**Minimum direct gaps of crystals that contain oxygen**

The values below are calculated with revPBE in SIESTA 5.4.2 and cover the minimum direct gaps of 7 crystals that contain oxygen. Before these calculations, the crystal structures are relaxed with PBEsol. The mean atomic mass is fixed by the formula and needs no calculation.

| crystal | minimum direct gap (eV) | mean atomic mass (u) |
|---|---|---|
| SiO2 (Ima2) | 7.18 | 20 |
| ZrHf3O8 (Pmm2) | 4.53 | 63 |
| LuYO3 (P3m1) | 4.51 | 62 |
| Y3AlO6 (Cm) | 4.12 | 39 |
| Si2SnO6 (C222) | 3.46 | 30 |
| Ga2O3 (C2/m) | 2.36 | 37 |
| WSnO5 (I4mm) | 2.14 | 55 |

The minimum direct gap and the mean atomic mass show no clear relation in this table. The minimum direct gap ranges from 2.14 eV for WSnO5 to 7.18 eV for SiO2.